Here we summarize PET-MAD-S 1.6 calculations in UPET of the density, longitudinal speed of sound and Debye temperature for 10 crystals that contain gallium.

```
crystal      structure  density (g/cm³)  longitudinal speed of sound (km/s)  elastic Debye temperature (K)
Al2Ga2InP5         R3m              3.6                               6.111                          415.2
Al3GaPN3            P1              3.7                               8.660                          696.1
Cs2LiGaHF5          Cm              4.3                               3.125                          216.0
AlGa3P2N2         P3m1              4.3                               6.779                          506.3
Al4GaInN6           Cm              4.6                               8.581                          718.7
AlGa3Sb2As2       Pmm2              5.1                               4.534                          294.2
AlGa2AsN2       C222_1              5.2                               6.700                          520.4
GaInSbAs          Pmm2              5.5                               3.999                          243.6
GaSe         rock salt              6.1                               4.046                          255.2
ScGa2In3N6          Cm              6.1                               6.249                          453.2
```

The Debye temperature spans from 216.0 K for Cs2LiGaHF5 to 718.7 K for Al4GaInN6. Crystals with a higher longitudinal speed of sound mostly have a higher Debye temperature as well, though the trend is not strict.

One exception is Al3GaPN3, with a longitudinal speed of sound of 8.660 km/s and a Debye temperature of 696.1 K, compared with Al4GaInN6, with a longitudinal speed of sound of 8.581 km/s and a Debye temperature of 718.7 K. Its longitudinal speed of sound is higher, but its Debye temperature is lower. Taking only the 5 crystals that contain nitrogen, the mean Debye temperature is 578.9 K. The remaining crystals average 284.8 K.